Using SevenNet-0 in SevenNet 0.13.0, we calculate the volume per atom, Poisson's ratio, longitudinal speed of sound and estimated Vickers hardness for each of 8 crystals that contain arsenic. The table shows the values.

```
crystal,structure,volume per atom (Å³),Poisson's ratio,longitudinal speed of sound (km/s),estimated Vickers hardness (GPa)
In4Sb2AsP,Pc,32.17,0.3579,3.2,2
GaIn4Sb2As3,Cm,30.95,0.3370,3.4,2
Al4Sb3As,Cm,28.33,0.3341,4.4,3
GaIn5As5P,Cm,27.97,0.3121,3.7,3
Al3InSbAs3,Ima2,26.49,0.3173,4.5,3
Al6SbAs2P3,C2,22.85,0.3122,6.2,5
Al4As3P,Cm,22.79,0.2940,6.2,6
GaB4AsP4,R3m,13.64,0.3261,7.1,7
```

Crystals with a higher longitudinal speed of sound mostly have a smaller volume per atom. Al4Sb3As and GaIn5As5P go against this tendency. The longitudinal speed of sound of Al4Sb3As is higher (4.4 km/s against 3.7 km/s), yet its volume per atom is larger (28.33 Å³ against 27.97 Å³). We split the table into the 4 crystals that contain indium and the others. The mean volume per atom is 29.39 Å³ for the first group and 21.90 Å³ for the second.